For 9 crystals that contain indium, the table gives formation energy, mean nearest-neighbour distance and density. The values come from PBEsol calculations that I run in VASP. No calculation goes into the mean atomic mass. The formula fixes it.

```
crystal            formation energy (eV/atom)  mean atomic mass (u)  mean nearest-neighbour distance (Å)  density (g/cm³)
InAu2Sn (P4/mmm)                       −0.070                 156.9                                 3.00           12.614
In4Sb3As (R3m)                         −0.089                 112.4                                 2.75            5.652
InPd2Sb (P-6m2)                        −0.463                 112.4                                 2.72            9.433
ZrIn (P4/nmm)                          −0.148                 103.0                                 2.98            7.637
In6Sb2As2PN (Cm)                       −0.018                  93.9                                 2.49            5.782
Ga4InSb4P (R3m)                        −0.089                  91.2                                 2.60            5.407
Al2GaInSbAs3 (Pm)                      −0.224                  73.1                                 2.52            4.739
Ga3InAs2N2 (P3m1)                      −0.015                  62.7                                 2.16            5.910
GaIn3N4 (Cm)                           −0.136                  58.8                                 2.05            6.776
```

The mean nearest-neighbour distance is largest for InAu2Sn, at 3.00 Å, and smallest for GaIn3N4, at 2.05 Å. As a rule, though not a strict one, a crystal with a higher mean atomic mass also has a larger mean nearest-neighbour distance. InPd2Sb and ZrIn go against this: InPd2Sb has the higher mean atomic mass (112.4 u against 103.0 u), yet its mean nearest-neighbour distance is smaller, 2.72 Å against 2.98 Å.